Table of ionisation energy, band gap, surface energy and electron affinity: films that contain cadmium

I ran PBE calculations in Quantum ESPRESSO for 8 films that contain cadmium and collected their ionisation energy, band gap, surface energy and electron affinity in the table below.

| crystal | crystal structure | film | ionisation energy (eV) | band gap (eV) | surface energy (J/m²) | electron affinity (eV) |
|---|---|---|---|---|---|---|
| CdSnSb2(11-20) | R3m | 4.7 Å | 4.921 | 0.7 | 0.266 | 4.21 |
| CdHg4Te5(100) | I-4m2 | 7.1 Å | 4.992 | 0.7 | 0.156 | 4.24 |
| CdAs(001) | Pbca | 4.1 Å | 4.575 | 1.1 | 0.343 | 3.52 |
| Cd4HgS5(11-20) | R3m | 8.4 Å | 5.902 | 1.4 | 0.302 | 4.52 |
| MgCd2Te3(11-20) | P3m1 | 7.0 Å | 5.401 | 1.7 | 0.257 | 3.65 |
| ZnCd2SeS2(11-20) | P3m1 | 6.2 Å | 5.837 | 1.7 | 0.357 | 4.09 |
| Zn3Cd2TeSe4(100) | Imm2 | 4.2 Å | 5.561 | 1.9 | 0.201 | 3.61 |
| Mg2Cd3Te4Se(010) | Cm | 4.6 Å | 5.701 | 2.3 | 0.219 | 3.43 |

The surface energy and the ionisation energy do not appear to be related in any clear way here.